We calculated the density of states near the Fermi level and lattice parameter a for 9 crystals of space group R3m that contain nitrogen and collected the results in the table below. The method was LDA, and the program was VASP. Unlike the other columns, the mean atomic mass needed no calculation. We worked it out from the formula.

```
crystal    mean atomic mass (u)  DOS within 0.2 eV of the Fermi level (states/eV per atom)   a (Å)
In4Sb2AsN                  99.0                                                       0.22  4.1942
Ga4Sb2AsN                  76.4                                                       0.20  3.9355
Al4Sb2AsN                  55.0                                                       0.20  3.9194
B4Sb2AsN                   47.0                                                       0.10  3.4030
AlBSbN                     43.4                                                       0.16  3.3775
ZrHfCN                     73.9                                                       0.24  3.2228
Hf2Mo2C3N                  74.9                                                       0.33  3.1247
HfTi4CN4                   43.8                                                       0.36  3.0162
TaMoN                      97.0                                                       0.58  2.9261
```

The lattice parameter a and the density of states near the Fermi level tended to move in opposite directions. Crystals whose lattice parameter a was larger mostly had a density of states near the Fermi level that was lower. The trend did not hold for every pair. In4Sb2AsN had the larger lattice parameter a (4.1942 Å against 3.4030 Å), yet its density of states near the Fermi level (0.22 states/eV per atom) was higher than that of B4Sb2AsN (0.10 states/eV per atom).

We split the table into two groups. The 5 crystals that contain antimony had a mean density of states near the Fermi level of 0.18 states/eV per atom, and the rest had a mean of 0.38 states/eV per atom. Of all the crystals, TaMoN had the highest density of states near the Fermi level (0.58 states/eV per atom), while B4Sb2AsN had the lowest (0.10 states/eV per atom).